**Surface energy and ionisation energy of films with (100) faces**

Below are 17 films with (100) faces with their surface energy and ionisation energy. All values were calculated in the unnamed plane-wave code at the PBEsol level.

| crystal | crystal structure | film | surface energy (J/m²) | ionisation energy (eV) |
|---|---|---|---|---|
| HfSi4C5(100) | I-4 | 14.1 Å | 3.7 | 5.093 |
| MgZn4O5(100) | I-4 | 7.2 Å | 1.8 | 6.007 |
| ZnGeO3(100) | Pnma | 5.1 Å | 1.0 | 6.454 |
| SrCu2O3(100) | Cmmm | 7.8 Å | 0.9 | 4.266 |
| Ba2CdAs2(100) | Cmc2_1 | 9.1 Å | 0.8 | 3.470 |
| AlGa4As3P2(100) | I-4m2 | 7.9 Å | 0.8 | 5.178 |
| AlGa2In3P6(100) | C2 | 18.0 Å | 0.7 | 5.343 |
| GeSn2C(100) | Pmn2_1 | 3.9 Å | 0.7 | 4.660 |
| TiWO4(100) | Imm2 | 4.0 Å | 0.6 | 4.477 |
| AlIn4As3P2(100) | I-4m2 | 4.2 Å | 0.5 | 5.252 |
| Ba2Cu2O3(100) | C2/m | 6.5 Å | 0.5 | 3.422 |
| Sc2SeS2(100) | I-4m2 | 11.3 Å | 0.5 | 5.701 |
| SiGeO4(100) | P2_1 | 4.3 Å | 0.5 | 8.303 |
| Cu2GeTeS2(100) | Imm2 | 7.8 Å | 0.4 | 4.987 |
| Pb3O4(100) | Pbam | 13.6 Å | 0.3 | 6.054 |
| SrCl2(100) | Pnnm | 9.9 Å | 0.3 | 7.480 |
| KAgSb2S4(100) | C2 | 10.2 Å | 0.1 | 5.038 |

Of all entries, HfSi4C5(100) shows the highest surface energy (3.7 J/m²) and KAgSb2S4(100) the lowest (0.1 J/m²). Sorting by surface energy does not put the ionisation energy in any recognisable order.